A table of band gaps for crystals of space group R3m

For this part of the report we calculated the band gaps of 12 crystals of space group R3m using r2SCAN in GPAW, and the results are collected in the table. The structures we used were relaxed beforehand with a different method, PBE. We did not need any calculation for the mean atomic mass, because it comes straight from the formula.

```
crystal    band gap (eV)  mean atomic mass (u)
LiCuHBr              2.7                  37.8
Li2ZnCdP2            1.3                  42.3
AlInAsP              1.1                  61.9
GaBSbAs              0.9                  69.3
Al2SbP               0.8                  51.7
VInC2                0.7                  47.4
VGaC2                0.6                  36.2
Hf3TiW8              0.0                 171.2
ScAuTe2              0.0                 124.3
ZnHgTeSe             0.0                 118.1
GaAuTe2              0.0                 130.5
Ni3PtPb4             0.0                 150.0
```

Most of the time, the crystals whose mean atomic mass is higher are the ones whose band gap is smaller. AlInAsP and VGaC2 depart from this pattern. The mean atomic mass is higher for AlInAsP (61.9 u) than for VGaC2 (36.2 u), yet the band gap of AlInAsP, at 1.1 eV, is larger than the 0.6 eV found for VGaC2. For the 3 crystals in the table that contain tellurium, the mean band gap comes to 0.0 eV. For all the others it is 0.9 eV.